Crystals of space group P-1: maximum atomic spin moment, volume per atom and formation energy

Listed below are 8 crystals of space group P-1 together with their maximum atomic spin moment, volume per atom and formation energy. The values come from PBE+U calculations performed in VASP. Of the quantities listed, the mean atomic mass is the one determined by the formula and not by the calculations.

```
crystal       max. spin moment of an atom (μB)  volume per atom (Å³)  mean atomic mass (u)  formation energy (eV/atom)
NaV3Fe4O12                                4.29                 10.53                    30                      -1.957
V2Ni3P2O14                                1.73                 12.02                    27                      -2.011
Sr2VRuO6                                  1.42                 12.19                    42                      -2.589
Sr2Fe2Ni5F18                              3.78                 12.61                    34                      -2.790
Cr4Cu3O8                                  3.60                 13.47                    35                      -1.508
KMnB3O6                                   4.61                 13.71                    20                      -2.682
Sr2MnZn2F12                               2.97                 14.10                    35                      -3.144
BaV2P4O14                                 1.89                 14.22                    28                      -2.868
```

Taken as a whole, the entries with a higher formation energy show a smaller volume per atom in most cases. One departure concerns Cr4Cu3O8 and V2Ni3P2O14. The formation energy is -1.508 eV/atom for Cr4Cu3O8 and -2.011 eV/atom for V2Ni3P2O14, while the volume per atom is 13.47 Å³ and 12.02 Å³ respectively, so the volume per atom of Cr4Cu3O8 is larger despite the higher formation energy. Splitting the table by whether the crystals contain vanadium gives mean volumes per atom of 12.24 Å³ for those 4 and 13.47 Å³ for the rest.